# Computed maximum gap near the Fermi level and maximum atomic spin moment across point defects in crystals that contain oxygen

What follows is a table of maximum gap near the Fermi level and maximum atomic spin moment for 7 point defects in crystals that contain oxygen, computed with TPSS in Quantum ESPRESSO. For the structures themselves, a prior relaxation with r2SCAN was used.

| crystal | crystal structure | defect | max. gap near the Fermi level (eV) | max. spin moment of an atom (μB) |
|---|---|---|---|---|
| La3ScO6 | Amm2 | 16.7% F | 3.12 | 0.10 |
| BaTiO3 | P4mm | 25% Mg | 2.60 | 0.17 |
| ScBO3 | R-3c | 16.7% N | 2.04 | 0.42 |
| LiNbO2 | P6_3/mmc | 25% Ti | 1.91 | 0.59 |
| SiO2 | P4_2/mnm | P-doped, cell of 24 atoms | 1.48 | 0.35 |
| BaSrTi2O6 | P4mm | 16.7% N | 0.83 | 0.57 |
| Mg2ZnO3 | P-6m2 | 25% Cu | 0.28 | 0.62 |

- For La3ScO6 with 16.7% F the maximum atomic spin moment is 0.10 μB, the smallest in the set, whereas Mg2ZnO3 with 25% Cu reaches 0.62 μB, the largest.
- There is a tendency for maximum atomic spin moment and maximum gap near the Fermi level to move in opposite directions: where the maximum atomic spin moment is larger, the maximum gap near the Fermi level is usually smaller.
- Against the tendency, ScBO3 with 16.7% N and P-doped SiO2 stand the other way round in maximum gap near the Fermi level: ScBO3 with 16.7% N has the larger maximum atomic spin moment (0.42 μB vs. 0.35 μB), but a maximum gap near the Fermi level of 2.04 eV, which is larger than 1.48 eV.